The table lists the c-axis lattice thermal conductivity at 300 K and elastic constant C44 of 8 crystals that contain beryllium, all calculated with PET-OMAD-S in UPET.

```
crystal	structure	c-axis lattice thermal conductivity at 300 K (W/(m K))	C44 (GPa)
Mg2BeCd2Te5	R3m	3	11.86
ZnBeS2	I-42d	20	60.81
BeO	P4_2/mnm	251	120.82
Be4Te3Se	P-4m2	37	52.51
MgBeCdS3	P3m1	3	14.19
LiBeP	P4/nmm	6	42.98
K4BeP2	R-3m	1	2.37
ZnBeS2	P3m1	25	39.85
```

The c-axis lattice thermal conductivity at 300 K and the elastic constant C44 tend to move together. Where the c-axis lattice thermal conductivity at 300 K is higher, the elastic constant C44 is mostly higher too. Be4Te3Se and ZnBeS2 (I-42d) go against this tendency. Be4Te3Se has the higher c-axis lattice thermal conductivity at 300 K (37 W/(m K) against 20 W/(m K)), yet its elastic constant C44, 52.51 GPa, is lower than that of ZnBeS2 (I-42d), 60.81 GPa. No crystal in the table exceeds the elastic constant C44 of BeO, and none falls below that of K4BeP2.